The 11 antimony-doped crystals that contain germanium in the following table were each treated with SevenNet-l3i5 in SevenNet, and the table shows the calculated distance to the site's neighbours and substitution energy.

| crystal | crystal structure | defect | mean distance to neighbours (Å) | substitution energy (eV) |
|---|---|---|---|---|
| Li2GePbSe4 | I-4 | Sb-doped, cell of 32 atoms | 2.90 | 1.116 |
| GeSn | P3m1 | Sb-doped, cell of 24 atoms | 2.73 | 0.213 |
| Si7Ge3 | Cm | Sb-doped, cell of 30 atoms | 2.58 | 0.834 |
| Si5Ge3 | P3m1 | Sb-doped, −3% biaxial strain in the (0001) plane, cell of 32 atoms | 2.58 | 0.906 |
| GeC | R3m | Sb-doped, cell of 30 atoms | 2.12 | 1.388 |
| Si3GePb3C5 | P3m1 | Sb-doped, cell of 36 atoms | 2.12 | −1.421 |
| Ge2SiN4 | I-42d | Sb-doped, cell of 28 atoms | 2.07 | 2.486 |
| ZrSi2Ge2SnN8 | Pm | Sb-doped, cell of 42 atoms | 2.02 | 1.654 |
| SiGe5N8 | Pm | Sb-doped, cell of 28 atoms | 2.02 | 2.436 |
| Si3Ge3N8 | P-6 | Sb-doped, cell of 28 atoms | 2.01 | 4.971 |
| HfGeO4 | I4_1/a | Sb-doped, cell of 24 atoms | 1.99 | 2.089 |

The highest substitution energy here is that of Sb-doped Si3Ge3N8, 4.971 eV, and the lowest is found for Sb-doped Si3GePb3C5, −1.421 eV. As the substitution energy becomes higher, the distance to the site's neighbours mostly becomes smaller, with some exceptions. Sb-doped Li2GePbSe4 and Sb-doped Si3GePb3C5 go against this tendency. The substitution energy is higher for Sb-doped Li2GePbSe4 (1.116 eV) than for Sb-doped Si3GePb3C5 (−1.421 eV), whereas the distance to the site's neighbours of Sb-doped Li2GePbSe4, 2.90 Å, is larger than that of Sb-doped Si3GePb3C5, 2.12 Å. The defect energies are for neutral defects, with atoms exchanged with the pure elements.